For 6 crystals of space group R-3m, the density of states near the Fermi level, Young's modulus and elastic constant C33 given below were calculated with PBEsol, using VASP.

```
crystal,DOS within 0.2 eV of the Fermi level (states/eV per atom),Young's modulus (GPa),C33 (GPa)
MgAg,0.315,58.67,142
TiNiSi4,0.343,203.66,299
Re2W3,0.702,413.23,597
ZrVN2,0.487,416.10,469
Sb,0.072,72.08,52
LiTiS2,0.542,118.37,112
```

The table shows a tendency for the Young's modulus to rise with the density of states near the Fermi level. Although MgAg has a higher density of states near the Fermi level than Sb (0.315 states/eV per atom and 0.072 states/eV per atom), its Young's modulus of 58.67 GPa is lower than the 72.08 GPa of Sb. The density of states near the Fermi level is highest for Re2W3, at 0.702 states/eV per atom, and lowest for Sb, at 0.072 states/eV per atom.